**Minimum direct gaps in a set of crystals of three elements**

Using GPAW with PBE, we calculated the minimum direct gaps for 13 crystals of three elements. The table shows what came out. All structures used here had first been relaxed with PBEsol. We list the mean atomic mass for reference. It is worked out from the formula, not from the calculations.

<table>
<tr><th>crystal</th><th>structure</th><th>mean atomic mass (u)</th><th>minimum direct gap (eV)</th></tr>
<tr><td>Li4SiO4</td><td>P-1</td><td>13.3</td><td>5.26</td></tr>
<tr><td>Li4SiO4</td><td>Cmcm</td><td>13.3</td><td>5.50</td></tr>
<tr><td>AlBN2</td><td>Cm</td><td>16.5</td><td>3.51</td></tr>
<tr><td>CaCN2</td><td>R-3m</td><td>20.0</td><td>4.36</td></tr>
<tr><td>VBO4</td><td>I-4</td><td>21.0</td><td>2.94</td></tr>
<tr><td>V3Al3N8</td><td>Pm</td><td>24.7</td><td>0.92</td></tr>
<tr><td>Sn2OF5</td><td>C2/m</td><td>43.6</td><td>2.47</td></tr>
<tr><td>ScTaO4</td><td>P2/c</td><td>48.3</td><td>4.18</td></tr>
<tr><td>HfTiO4</td><td>C2</td><td>48.4</td><td>2.91</td></tr>
<tr><td>WSnO5</td><td>Pmn2_1</td><td>54.6</td><td>1.16</td></tr>
<tr><td>ZrHf3O8</td><td>P-4m2</td><td>62.9</td><td>4.38</td></tr>
<tr><td>ZnCd2Se3</td><td>Imm2</td><td>87.9</td><td>0.74</td></tr>
<tr><td>Sb3Se4Br</td><td>C2/m</td><td>95.1</td><td>0.77</td></tr>
</table>

The mean atomic mass and the minimum direct gap mostly move in opposite directions here. Not every pair fits. ZrHf3O8 has a mean atomic mass of 62.9 u and V3Al3N8 one of 24.7 u, so the mean atomic mass of ZrHf3O8 is higher, but the minimum direct gap of ZrHf3O8 is larger: 4.38 eV, compared with 0.92 eV for V3Al3N8. The largest minimum direct gap belongs to Li4SiO4 (Cmcm) (5.50 eV). The smallest minimum direct gap belongs to ZnCd2Se3 (0.74 eV).